The table lists the lattice parameter c and lattice parameter b of 7 crystals of space group Ibam that contain sulfur, calculated with MACE-MPA-0 in MACE.

```
crystal	c (Å)	b (Å)
Cs2MnS2	6.62	13.99
Rb2MnS2	6.52	13.18
Sr2SI2	7.79	12.75
K2MnS2	6.38	12.69
Sr2SBr2	8.02	11.71
Na2ZnS2	6.00	11.14
Sr2SCl2	8.22	11.05
```

The lattice parameter c and the lattice parameter b show no clear relation in this table. Cs2MnS2 shows the largest lattice parameter b in the table (13.99 Å). The smallest lattice parameter b belongs to Sr2SCl2 (11.05 Å).